This page collects the calculated band gap, formation energy and volume per atom of 15 crystals that contain oxygen, obtained with vdW-DF-C09 in SIESTA.

```
crystal               structure  band gap (eV)  formation energy (eV/atom)  volume per atom (Å³)
Sr2CuS2O                   Immm           0.00                     -1.9035                19.854
RuSO                       Cmmm           0.00                     -0.9003                13.479
SrHfO2                      R3m           0.45                     -2.6711                18.168
Sr3VO4                    Pm-3m           1.05                     -2.5982                15.194
Zn2GeO4                  spinel           1.32                     -1.6920                10.492
MgAl2SiO6                 P-6m2           1.38                     -2.7040                 9.645
NaScTi2O6                P4/mmm           1.41                     -3.1059                11.016
CdGe2SnO7                    C2           1.55                     -1.6088                13.093
ZrGe2SnO8                  C222           1.63                     -2.1602                12.736
LiInO2                 P6_3/mmc           1.76                     -1.7707                13.887
LuGaO3         cubic perovskite           2.95                     -2.6592                10.890
SrCa3Zn2W2O12                P1           3.11                     -2.8870                11.842
CaZrSnPbO6                F-43m           3.12                     -2.4931                13.847
Ca3NbVO8                     Cm           3.51                     -3.1182                13.589
SrHfO3         cubic perovskite           3.67                     -3.6743                13.839
```

The volume per atom ranges from 9.645 Å³ for MgAl2SiO6 to 19.854 Å³ for Sr2CuS2O. No clear trend connects volume per atom with band gap in this table. With 11.016 Å³ and 10.890 Å³, NaScTi2O6 and LuGaO3 are close in volume per atom, while their band gap is clearly apart (1.41 eV and 2.95 eV). Of the crystals, 5 contain strontium. Their mean volume per atom is 15.779 Å³, against 12.267 Å³ for the others.